Films that contain oxygen and their ionisation energy, electron affinity and minimum direct gap

VASP was used with r2SCAN for all entries. The table holds ionisation energy, electron affinity and minimum direct gap. It covers 9 films that contain oxygen.

| crystal | crystal structure | film | ionisation energy (eV) | electron affinity (eV) | minimum direct gap (eV) |
|---|---|---|---|---|---|
| ZrTiO4(110) | C2/m | 11.0 Å | 7.34 | 3.6 | 3.7 |
| ZrO2(100) | P4_2/nmc | 5.4 Å | 4.98 | 1.9 | 3.0 |
| TaNO(100) | P2_1/c | 9.8 Å | 7.09 | 5.1 | 2.0 |
| TaAlO4(110) | I4_1md | 4.6 Å | 8.33 | 3.9 | 4.4 |
| Li2GeO3(100) | Cmc2_1 | 9.7 Å | 6.48 | 2.0 | 4.5 |
| NaReO4(101) | I4_1/a | 9.8 Å | 7.44 | 3.3 | 4.1 |
| GeO2(110) | rutile | 6.3 Å | 8.47 | 5.9 | 2.6 |
| BiVO4(001) | I4_1/a | 5.8 Å | 7.59 | 4.6 | 3.1 |
| MgZnO2(11-20) | R3m | 4.8 Å | 5.62 | 3.2 | 2.4 |

The top value of the ionisation energy belongs to GeO2(110): 8.47 eV. The bottom value belongs to ZrO2(100): 4.98 eV. A larger electron affinity mostly goes with a higher ionisation energy. The link is not strict. Not every pair fits. TaNO(100) has the larger electron affinity, 5.1 eV compared with 3.9 eV for TaAlO4(110). Its ionisation energy, 7.09 eV, is lower than the 8.33 eV of TaAlO4(110).